This table gives calculated values of the change in volume per atom and maximum gap near the Fermi level for 10 point defects in crystals that contain cadmium. The calculations were carried out with r2SCAN in the unnamed plane-wave code.

```
crystal      crystal structure                      defect  change in volume (%)  max. gap near the Fermi level (eV)
Cd3Hg2SeS4               I-4m2  Sb-doped, cell of 30 atoms                   2.1                                 0.7
AlCdBiTe                   R3m  Br-doped, cell of 28 atoms                   1.2                                 0.3
CdSnO3                     R32  Nb-doped, cell of 40 atoms                   0.9                                 1.4
CdPtF6                     R-3  In-doped, cell of 32 atoms                   0.7                                 1.5
Cd2AgCCl                  P4mm   N-doped, cell of 40 atoms                   0.4                                 0.8
Mg2Cd2Te3Se                 C2                    5.56% Sb                   0.0                                 1.2
Cd2Si2As3P                  C2  Hg-doped, cell of 32 atoms                   0.0                                 1.2
ZnCdSi2As4                 I-4  Ag-doped, cell of 40 atoms                  -0.5                                 1.2
Cd3SeS2                  I-4m2   P-doped, cell of 30 atoms                  -0.7                                 1.1
Cd3TeSe2                  P3m1                       25% P                  -2.3                                 0.3
```

Of the crystals listed, 3 contain tellurium. Their mean maximum gap near the Fermi level is 0.6 eV, while the mean for all others is 1.1 eV. For the crystals listed, the change in volume per atom and the maximum gap near the Fermi level appear to vary independently of each other.